The maximum atomic spin moments shown below were not measured but calculated, with r2SCAN in VASP, for 12 crystals that contain fluorine. The structures used here were not relaxed with the same method but had been relaxed beforehand with PBE+U. We should keep in mind that the mean atomic mass is fixed by the formula and is therefore not a calculated result.

```
crystal,structure,mean atomic mass (u),max. spin moment of an atom (μB)
Cs3Fe2F9,P6_3/mmc,49,4.24
Rb2FeCuF6,I4/mmm,40,4.19
CsMnCoF6,Imma,40,3.83
CsRb2Fe2F7,I4/mmm,46,3.68
CrCoF5,Cmcm,29,2.88
SrCrAgF7,C2,38,2.80
CoNi2OF4,Cmc2_1,34,2.73
Li4VF7,F-43m,18,1.89
SrLiVF6,P-31c,29,1.85
NiBF5,P4/n,23,1.78
Na3LiNi4F12,Pm,27,1.74
Sr2VOF6,Cc,36,1.02
```

If we sort the table by maximum atomic spin moment, Cs3Fe2F9 comes out on top with 4.24 μB, and Sr2VOF6 sits at the bottom with 1.02 μB. The mean atomic mass and the maximum atomic spin moment generally go up together here: where the mean atomic mass is higher, the maximum atomic spin moment is usually larger too. Not every pair follows the trend, however. Sr2VOF6 has a higher mean atomic mass than Li4VF7, with 36 u compared with 18 u, but its maximum atomic spin moment of 1.02 μB is smaller than the 1.89 μB of Li4VF7.